The table below lists the mean nearest-neighbour distance, work function, surface energy and density of states near the Fermi level of 14 films that contain tungsten. All values were calculated with PBEsol in Quantum ESPRESSO.

```
crystal         crystal structure    film  mean nearest-neighbour distance (Å)  work function (eV)  surface energy (J/m²)  DOS within 0.2 eV of the Fermi level (states/eV per atom)
NiW(110)                   P4/mmm  11.3 Å                               2.5519                 4.5                  3.082                                                        0.9
WMoN2(11-20)                P-6m2   5.7 Å                               2.0768                 4.5                  2.172                                                        0.4
Cs2WCl6(110)                Fm-3m   7.2 Å                               2.6045                 4.2                  0.109                                                        1.5
WMo(100)                     Cmmm  11.0 Å                               2.6566                 4.1                  3.981                                                        0.9
WMoSi4(110)                  Cmme   3.9 Å                               2.3996                 5.1                  2.808                                                        0.5
WMoO4(100)                   Cmmm   3.5 Å                               1.9453                 5.8                  1.831                                                        0.8
WMo6(11-20)                   R-3  17.6 Å                               2.6398                 4.3                  3.323                                                        0.7
Nb2WMo2(110)                 C2/m   8.5 Å                               2.6124                 4.2                  3.165                                                        0.8
TaNbW2Mo2(010)               Amm2   4.5 Å                               2.5992                 4.6                  3.048                                                        1.2
Ta2W(010)                    Fmmm   6.9 Å                               2.7349                 4.9                  2.946                                                        1.1
WP(100)                      Pnma  11.4 Å                               2.4423                 5.0                  2.511                                                        0.5
Ta2WSi6(001)                 C222  13.0 Å                               2.5404                 4.1                  2.484                                                        0.6
TiRh2W(110)                P4/mmm   9.8 Å                               2.5987                 4.4                  2.869                                                        1.1
TiW2(11-20)             CdI2 type   8.9 Å                               2.6254                 4.7                  2.916                                                        1.1
```

Among the crystals in the table, Ta2W(010) has the largest mean nearest-neighbour distance (2.7349 Å) and WMoO4(100) has the smallest mean nearest-neighbour distance (1.9453 Å). In most cases, a higher surface energy goes together with a larger mean nearest-neighbour distance. WMoSi4(110) is an exception to this trend: its surface energy is higher than that of Cs2WCl6(110) (2.808 J/m² against 0.109 J/m²), yet its mean nearest-neighbour distance is smaller (2.3996 Å against 2.6045 Å).